Lead-doped crystals, maximum atomic spin moment and gap between filled and empty levels

I ran HSE06 calculations in VASP 6.6.1 for 15 lead-doped crystals, and the table collects their maximum atomic spin moment and gap between filled and empty levels. Before these calculations, the structures had been relaxed with PBE.

| crystal | crystal structure | defect | max. spin moment of an atom (μB) | gap between filled and empty levels (eV) |
|---|---|---|---|---|
| GaInSe2 | – | Pb-doped, sheet, cell of 36 atoms | 0.199 | 0.4 |
| AlN | wurtzite | Pb-doped, −1.5% biaxial strain in the (0001) plane, cell of 36 atoms | 0.219 | 1.0 |
| Al2CdTe4 | I-4 | Pb-doped, cell of 35 atoms | 0.124 | 0.5 |
| Al2GaInO6 | R3 | Pb-doped, cell of 40 atoms | 0.271 | 0.9 |
| VAlO4 | P6_3mc | Pb-doped, cell of 36 atoms | 0.232 | 1.3 |
| Al3GaInN5 | R3m | Pb-doped, cell of 40 atoms | 0.288 | 0.5 |
| Y3In2N5 | R-3m | Pb-doped, cell of 30 atoms | 0.160 | 0.7 |
| BiSeI | Pnma | Pb-doped, cell of 24 atoms | 0.155 | 0.3 |
| NaBiTeSe | P3m1 | Pb-doped, cell of 32 atoms | 0.114 | 0.0 |
| AgBiP2S6 | – | Pb-doped, sheet, cell of 30 atoms | 0.057 | 0.4 |
| In2CuAgTe4 | I-4 | Pb-doped, cell of 32 atoms | 0.096 | 0.0 |
| Al3GaO6 | R3 | Pb-doped, cell of 40 atoms | 0.249 | 1.2 |
| Sc3Al2InN6 | P3m1 | Pb-doped, cell of 36 atoms | 0.221 | 0.9 |
| GaAlN2 | R3m | Pb-doped, cell of 28 atoms | 0.208 | 0.4 |
| Al6GaAs7 | R3m | Pb-doped, cell of 42 atoms | 0.105 | 0.0 |

Averaged over the 3 crystals that contain oxygen, the gap between filled and empty levels is 1.1 eV, against 0.4 eV for the rest. On the whole, gap between filled and empty levels rises with maximum atomic spin moment in this table, with some exceptions. Pb-doped Al3GaInN5 does not fit the trend. Compared with Pb-doped AlN, its maximum atomic spin moment is larger (0.288 μB against 0.219 μB), while its gap between filled and empty levels is smaller (0.5 eV against 1.0 eV).